### Calculated maximum shift of a host atom, maximum atomic spin moment and outward shift of the neighbours of barium vacancies

The table collects PBEsol results from VASP 6.6.1 for the maximum shift of a host atom, maximum atomic spin moment and outward shift of the neighbours of 14 barium vacancies.

```
crystal,crystal structure,defect,max. shift of a host atom (Å),max. spin moment of an atom (μB),mean outward shift of neighbours (Å)
Ba3TiMoO8,R3m,"Ba vacancy (6-fold site), cell of 25 atoms",0.16,0.47,0.13
BaBrF,P4/nmm,"Ba vacancy, cell of 23 atoms",0.26,0.07,0.25
Ba2TiMnO6,Fm-3m,"Ba vacancy, cell of 29 atoms",0.21,2.23,0.02
Ba3MgNb2O9,P-3m1,"Ba vacancy (site 1 of 2), cell of 29 atoms",0.07,0.21,0.03
BaSrCl4,P4/mmm,"Ba vacancy, cell of 23 atoms",0.05,0.14,0.04
BaSnO3,cubic perovskite,"Ba vacancy, cell of 34 atoms",0.15,0.09,0.13
Ba3Zr2O7,I4/mmm,"Ba vacancy (9-fold site), cell of 23 atoms",0.13,0.27,0.06
Ba3Mn2O8,R-3m,"Ba vacancy (6-fold site), cell of 25 atoms",0.16,1.48,0.11
Ba2SrP2O8,R-3m,"Ba vacancy, cell of 25 atoms",0.20,0.26,0.03
Ba2SO,R-3m,"Ba vacancy, cell of 27 atoms",0.44,0.18,0.30
BaLaAlO4,I4mm,"Ba vacancy, cell of 34 atoms",0.12,0.17,0.07
BaF2,fluorite,"Ba vacancy, cell of 23 atoms",0.29,0.15,0.29
Ba2H3NO6,P-62m,"Ba vacancy, cell of 23 atoms",0.48,0.23,-0.18
Ba2CoWO6,Fm-3m,"Ba vacancy, cell of 29 atoms",0.09,2.83,0.04
```

With 0.48 Å, the Ba vacancy in Ba2H3NO6 tops the table in maximum shift of a host atom, and the Ba vacancy in BaSrCl4 comes last with 0.05 Å. No consistent trend links the outward shift of the neighbours to the maximum shift of a host atom among the crystals listed.